The table below lists the volume per atom and band gap of 11 crystals that contain gallium, which I calculated with LDA in ABINIT.

```
crystal            volume per atom (Å³)  band gap (eV)
Ga3AlN4 (P-43m)                   10.82          2.610
GaN (zinc blende)                 11.04          2.008
Al4GaInN6 (P3m1)                  11.07          1.619
ScAlGaN3 (P3m1)                    9.36          1.255
GaBN2 (P-6m2)                     12.22          1.241
Li2AlGaC2 (P-4m2)                  9.53          0.916
GaInN2 (I-42d)                    12.88          0.633
Ga4SbAs3 (I-42m)                  23.30          0.223
YGa2 (P6/mmm)                     19.54          0.000
HfGaAu2 (Heusler)                 16.96          0.000
GaInAs2 (P-4m2)                   24.57          0.000
```

The mean band gap is 1.561 eV among the 6 crystals that contain nitrogen and 0.228 eV among the others. In general, the band gap is smaller where the volume per atom is larger, though not in every case. This does not hold for Al4GaInN6 and Li2AlGaC2. Although the volume per atom of Al4GaInN6 is larger (11.07 Å³ compared with 9.53 Å³), its band gap of 1.619 eV is larger than the 0.916 eV of Li2AlGaC2. The comparison of Ga3AlN4 with ScAlGaN3 gives another exception. The volume per atom of Ga3AlN4, 10.82 Å³, is larger than the 9.36 Å³ of ScAlGaN3, whereas the band gap of Ga3AlN4, 2.610 eV, is larger than the 1.255 eV of ScAlGaN3. Measured band gaps are usually larger than those obtained with LDA. The calculations used LDA, which usually gives slightly smaller volumes than measurement and hence slightly higher densities.